Worked example on crystals that contain boron: shear modulus, minimum direct gap and Poisson's ratio

We calculated the shear modulus, minimum direct gap and Poisson's ratio for 8 crystals that contain boron with rVV10 in the unnamed code. The results are given in the table.

```
crystal         shear modulus (GPa)  minimum direct gap (eV)  Poisson's ratio
InBPN (P-6m2)                    24                    0.731           0.3295
AgBP2S6 (C2)                     10                    1.053           0.3206
GaBP2 (P-6m2)                    24                    0.353           0.2929
B6PN5 (R32)                      71                    1.947           0.2455
BP (P-6m2)                       44                    0.824           0.2354
BN (R3m)                         93                    4.651           0.2208
BN (rock salt)                  277                    5.695           0.1898
BN (wurtzite)                   377                    8.238           0.1135
```

At one end of the range stood BN (wurtzite), with a minimum direct gap of 8.238 eV, the largest minimum direct gap in the table. At the other end stood GaBP2, with 0.353 eV. Crystals with a higher shear modulus mostly had a larger minimum direct gap as well, though the tendency was not strict. For InBPN compared with AgBP2S6, the tendency was reversed. The shear modulus was 24 GPa against 10 GPa, while the minimum direct gap was 0.731 eV against 1.053 eV, so InBPN had the higher shear modulus and still the smaller minimum direct gap.